## Table of maximum gap near the Fermi level and change in volume per atom for point defects in crystals that contain scandium

This table summarises the maximum gap near the Fermi level and change in volume per atom of 11 point defects in crystals that contain scandium. Each value comes from a PBEsol calculation run in the unnamed code.

```
crystal    crystal structure                                                                defect  max. gap near the Fermi level (eV)  change in volume (%)
ScTaO4                  P2/c                                                                25% Ir                                1.91                  -0.5
YSc2InN4               I-4m2  Zn-doped, −0.75% biaxial strain in the (001) plane, cell of 40 atoms                                0.68                  -0.2
ScAl2GaN4                 Pm     Zr-doped, +3% biaxial strain in the (010) plane, cell of 32 atoms                                2.24                   0.0
BaScIO2                 Cmcm                                            Te-doped, cell of 30 atoms                                2.16                   0.3
ScInN2                  P3m1                                             O-doped, cell of 36 atoms                                1.13                   0.3
Y2Sc4O9                   R3                                                               5.56% N                                2.45                   0.3
ScAl2N3               P6_3mc                                                               4.17% C                                2.04                   0.6
ScAl2InN4                I-4                                            Zr-doped, cell of 32 atoms                                2.42                   1.1
Sc2Ge2O7                C2/m                                            Sn-doped, cell of 33 atoms                                3.91                   1.9
LuScSi2O7                 C2                                            Sb-doped, cell of 44 atoms                                2.01                   2.7
ScInS2              P6_3/mmc                                            Te-doped, cell of 32 atoms                                0.52                   2.9
```

- Sorting by change in volume per atom does not bring the maximum gap near the Fermi level into any recognisable order.
- For the 4 entries that contain indium, the mean maximum gap near the Fermi level comes to 1.19 eV. For all other entries it is 2.39 eV.
- In terms of maximum gap near the Fermi level, the extremes are Sn-doped Sc2Ge2O7 (3.91 eV) and Te-doped ScInS2 (0.52 eV).